Listed below are 8 point defects in crystals that contain tungsten. For each, the outward shift of the neighbours, maximum shift of a host atom and defect formation energy were calculated with rev-vdW-DF2, using CP2K 2026.2.

```
crystal    crystal structure                                                      defect  mean outward shift of neighbours (Å)  max. shift of a host atom (Å)  defect formation energy (eV)
NbWS4                   Pmma                                 W vacancy, cell of 23 atoms                                  0.12                            0.6                          4.87
W4Si5Ge3                Amm2  Si-on-W antisite (next to 2 Ge and 8 Si), cell of 24 atoms                                  0.03                            0.2                          4.20
TaWS4                  P-6m2                  S vacancy (next to 3 Ta), cell of 23 atoms                                  0.15                            0.3                          3.24
WS2                 P6_3/mmc                                 W vacancy, cell of 23 atoms                                  0.01                            0.1                          3.17
NbW2Si5Ge                 Cm                  Si vacancy (site 5 of 5), cell of 26 atoms                                 -0.03                            0.1                          2.76
TaWTe4                 P-6m2                                 W vacancy, cell of 23 atoms                                 -0.03                            0.1                          2.28
TaWSe2S2               P-6m2                          W-on-Ta antisite, cell of 24 atoms                                 -0.03                            0.1                          0.68
NbWMo2S8                Pmm2           Nb-on-Mo antisite (site 1 of 2), cell of 24 atoms                                  0.03                            0.0                         -0.56
```

Crystals with a larger maximum shift of a host atom mostly have a higher defect formation energy as well. This is a tendency, and exceptions occur. Against the trend, the defect formation energy of the S vacancy in TaWS4 is lower than that of the Si-on-W antisite in W4Si5Ge3, at 3.24 eV against 4.20 eV. This holds although the maximum shift of a host atom of the S vacancy in TaWS4 is larger, at 0.3 Å against 0.2 Å. The highest defect formation energy in the table belongs to the W vacancy in NbWS4, at 4.87 eV. The lowest belongs to the Nb-on-Mo antisite in NbWMo2S8, at -0.56 eV. All defects are neutral. Their energies refer to atoms exchanged with the pure elements.